### The elastic constant C11, elastic constant C12 and lattice parameter a of crystals of space group P3m1 that contain carbon

This table lists the elastic constant C11, elastic constant C12 and lattice parameter a of 10 crystals of space group P3m1 that contain carbon. All values were calculated with PBEsol in the unnamed code.

| crystal | C11 (GPa) | C12 (GPa) | a (Å) |
|---|---|---|---|
| NbMo3CN3 | 638 | 198 | 2.87 |
| NbSi3C4 | 424 | 115 | 3.13 |
| TaNb3CN3 | 292 | 172 | 3.18 |
| Si2Ge3C | 162 | 54 | 3.70 |
| MoSi3C4 | 444 | 136 | 3.09 |
| ZrMo3CN3 | 584 | 174 | 2.90 |
| TaSi3C4 | 433 | 115 | 3.13 |
| Si4GeC5 | 482 | 105 | 3.11 |
| TiMo3CN3 | 632 | 183 | 2.85 |
| Si4SnC5 | 424 | 99 | 3.17 |

Which crystal has the largest lattice parameter a? It is Si2Ge3C, at 3.70 Å. The smallest belongs to TiMo3CN3, at 2.85 Å. A rough rule holds in this set. A larger lattice parameter a tends to come with a lower elastic constant C11. Treat it as a tendency only. The trend does not hold for every pair. Compare NbMo3CN3 with TiMo3CN3. The lattice parameter a of NbMo3CN3 is 2.87 Å, that of TiMo3CN3 is 2.85 Å. But the elastic constant C11 of NbMo3CN3 is higher, at 638 GPa against 632 GPa.

Some of these crystals exist only on paper. Calculations like these do not settle whether they can be made.